## Calculated mean nearest-neighbour distance and density of states near the Fermi level for a set of crystals of space group P4/mmm

Tabulated are calculated mean nearest-neighbour distance and density of states near the Fermi level (PBEsol, the unnamed code) for 12 crystals of space group P4/mmm. Unlike the other columns, the mean atomic mass is fixed by the formula alone.

```
crystal,mean atomic mass (u),mean nearest-neighbour distance (Å),DOS within 0.2 eV of the Fermi level (states/eV per atom)
PdRuSi2,66,2.551,0.426
LiMgPt6,150,2.714,0.730
Zr3NbN4,53,2.231,0.351
Al4Ni3Rh,48,2.487,0.506
HfNbC2,74,2.258,0.298
HfTi3N4,47,2.087,0.404
HfZnBi,151,3.026,0.652
LiInO,46,2.149,0.153
Hg3SnTe2S2,130,2.852,0.376
ZnCdO2,52,2.253,0.121
SrAl2SnO6,36,1.993,0.230
In6Pd,114,2.894,0.457
```

A higher density of states near the Fermi level tends to go with a larger mean nearest-neighbour distance. Counter to this, the mean nearest-neighbour distance of Al4Ni3Rh (2.487 Å) is smaller than that of Hg3SnTe2S2 (2.852 Å), although Al4Ni3Rh has the higher density of states near the Fermi level (0.506 states/eV per atom against 0.376 states/eV per atom).